## Band gap and effective hole mass for a set of crystals of space group P3m1 that contain sulfur

We calculated the band gap and effective hole mass of 12 crystals of space group P3m1 that contain sulfur with r2SCAN+rVV10, using VASP. The results are collected in the table.

<table>
<tr><th>crystal</th><th>band gap (eV)</th><th>hole mass (mₑ)</th></tr>
<tr><td>HfSnS4</td><td>1.48</td><td>0.93</td></tr>
<tr><td>Hf4SeS7</td><td>1.21</td><td>0.73</td></tr>
<tr><td>WMoSe3S</td><td>0.98</td><td>0.86</td></tr>
<tr><td>HgPbS2</td><td>0.96</td><td>0.68</td></tr>
<tr><td>ZnPbS2</td><td>0.95</td><td>0.57</td></tr>
<tr><td>W2MoS6</td><td>0.93</td><td>0.70</td></tr>
<tr><td>Hf3SeS5</td><td>0.91</td><td>0.33</td></tr>
<tr><td>ZrSnSe3S</td><td>0.86</td><td>1.07</td></tr>
<tr><td>GeBi3SbS7</td><td>0.81</td><td>0.62</td></tr>
<tr><td>HfTiS4</td><td>0.65</td><td>0.70</td></tr>
<tr><td>W2Mo2Se7S</td><td>0.61</td><td>1.15</td></tr>
<tr><td>Mo2TeSeS2</td><td>0.58</td><td>1.02</td></tr>
</table>

No crystal in the table exceeds the band gap of HfSnS4, which is 1.48 eV, and none falls below that of Mo2TeSeS2, which is 0.58 eV. Sorting the crystals by effective hole mass does not bring the band gap into any recognisable order.